Calculations with PBEsol in GPAW gave the densities of states near the Fermi level of the 10 crystals of space group Pmn2_1 in this table. Structures: relaxed with PBE before the calculations reported here. The mean atomic mass needs no calculation of the crystal. The formula gives it.

```
crystal   DOS within 0.2 eV of the Fermi level (states/eV per atom)  mean atomic mass (u)
CoPtSiGe                                                       0.27                    89
TaNiSi2                                                        0.52                    74
TiNiGe2                                                        0.49                    63
HfPtGe2                                                        0.39                   130
Ta2SiPb                                                        0.53                   149
InNi2Sb                                                        0.37                    88
Pt2SiGe                                                        0.25                   123
GaNi2Bi                                                        0.61                    99
WBiP                                                           0.56                   141
CoAuGe2                                                        0.44                   100
```

GaNi2Bi has the highest density of states near the Fermi level in the table, 0.61 states/eV per atom. Pt2SiGe has the lowest density of states near the Fermi level, 0.25 states/eV per atom. No clear link between mean atomic mass and density of states near the Fermi level appears in these data.

Compare GaNi2Bi (mean atomic mass 99 u, density of states near the Fermi level 0.61 states/eV per atom) with CoAuGe2 (mean atomic mass 100 u, density of states near the Fermi level 0.44 states/eV per atom): close in mean atomic mass, clearly apart in density of states near the Fermi level. Averaged over the 3 crystals that contain platinum, the density of states near the Fermi level is 0.30 states/eV per atom, against 0.50 states/eV per atom for the others.